Effective hole mass, minimum direct gap and effective electron mass of crystals with the wurtzite structure

For 13 crystals with the wurtzite structure, the table gives the effective hole mass, minimum direct gap and effective electron mass as calculated in FLEUR at the PBE level. All structures had been relaxed beforehand with PBEsol. The mean atomic mass is not a calculated result. It follows directly from the formula.

```
crystal  mean atomic mass (u)  hole mass (mₑ)  minimum direct gap (eV)  electron mass (mₑ)
InP                        73            0.16                     0.75               0.061
ZnSe                       72            0.28                     1.40               0.104
ZnO                        41            0.46                     0.82               0.148
AlSb                       74            0.21                     1.02               0.153
GaN                        42            0.42                     1.95               0.173
GaP                        50            0.27                     1.40               0.183
ZnS                        49            0.45                     2.29               0.183
BAs                        43            0.30                     2.18               0.317
AlP                        29            0.45                     2.41               0.325
LiI                        67            0.92                     4.49               0.344
BP                         21            0.37                     2.75               0.349
SiC                        20            0.72                     3.98               0.359
BN                         12            0.69                     8.31               0.416
```

The effective hole mass ranges from 0.16 mₑ for InP to 0.92 mₑ for LiI. Compared pair by pair, the crystal whose effective hole mass is larger usually has the larger minimum direct gap too.

The tendency does not hold for ZnO and BAs. Although ZnO has a larger effective hole mass (0.46 mₑ against 0.30 mₑ), its minimum direct gap of 0.82 eV is smaller than the 2.18 eV of BAs. The effective hole mass decreases at every step of the series ZnO 0.46 mₑ, ZnS 0.45 mₑ, ZnSe 0.28 mₑ, where only one element changes down a group.